Crystals that contain copper: minimum optical phonon frequency, maximum zone-centre phonon frequency without LO shift, minimum direct gap and volume per atom

The table lists minimum optical phonon frequency, maximum zone-centre phonon frequency without LO shift, minimum direct gap and volume per atom for 11 crystals that contain copper, calculated with r2SCAN in VASP.

```
crystal             min. optical phonon at Γ (cm⁻¹)  max. phonon at Γ, no LO shift (cm⁻¹)  minimum direct gap (eV)  volume per atom (Å³)
InCuO2 (R-3m)                                121.85                                669.40                      1.2                 13.76
AlInCu2O4 (P-3m1)                             51.10                                766.20                      1.8                 11.79
InCuTe2 (I-42d)                               50.18                                170.07                      0.4                 30.32
Cu2HgSiS4 (I-42m)                             44.62                                505.01                      0.7                 19.20
ZrCdCu2Se4 (I-42m)                            44.09                                266.58                      1.1                 24.56
Cu4ICl3 (P-43m)                               43.91                                221.84                      1.0                 21.14
CuCl (wurtzite)                               43.48                                264.59                      1.0                 19.23
CdCuAgSiSe4 (I-4)                             35.36                                401.26                      0.7                 23.97
AlCuCl4 (P-42c)                               33.73                                513.21                      3.2                 24.40
CuCSN (P6_3mc)                                29.47                               2236.63                      2.7                 16.94
LaCuTeO (P4/nmm)                             -45.31                                410.58                      1.5                 20.44
```

The largest minimum direct gap in the table belongs to AlCuCl4, at 3.2 eV. At the other end is InCuTe2, with 0.4 eV. In most pairs, the crystal with the higher maximum zone-centre phonon frequency without LO shift also has the larger minimum direct gap. The tendency does not hold for Cu2HgSiS4 and ZrCdCu2Se4. The maximum zone-centre phonon frequency without LO shift of Cu2HgSiS4 is higher, at 505.01 cm⁻¹ against 266.58 cm⁻¹, but its minimum direct gap is smaller: 0.7 eV against 1.1 eV. Cu2HgSiS4 and AlCuCl4 have nearly the same maximum zone-centre phonon frequency without LO shift (505.01 cm⁻¹ and 513.21 cm⁻¹) but clearly different minimum direct gaps: 0.7 eV and 3.2 eV. A quick reading aid for the table: negative entries are imaginary frequencies, and any such mode shows that the structure is not stable as given.